Crystals of space group R3m that contain antimony: minimum direct gaps

This table gives the minimum direct gaps of 12 crystals of space group R3m that contain antimony. The figures were calculated, using PBE within GPAW 26.7.0. Structural relaxation was carried out earlier with PBEsol and not repeated for these calculations. The column of mean atomic masses needs no calculation, since it comes straight from the formula.

| crystal | mean atomic mass (u) | minimum direct gap (eV) |
|---|---|---|
| LiSbSO | 44 | 2.030 |
| Al2SbP | 52 | 0.423 |
| Al8Sb4AsP3 | 54 | 0.407 |
| LiSbSeO | 56 | 1.930 |
| AlGaSbP | 62 | 0.438 |
| Al2Ga2SbAs3 | 67 | 0.400 |
| LiSbTeO | 68 | 1.500 |
| AlGaSbAs | 73 | 0.442 |
| AlInSbP | 74 | 0.191 |
| Sb3AsS3 | 77 | 1.851 |
| Y2Ni2BiSb | 104 | 1.005 |
| HfFe2MoSb2 | 105 | 0.449 |

Of the crystals listed, LiSbSO has the largest minimum direct gap (2.030 eV) and AlInSbP the smallest (0.191 eV). In this table there is no clear relation between the minimum direct gap and the mean atomic mass.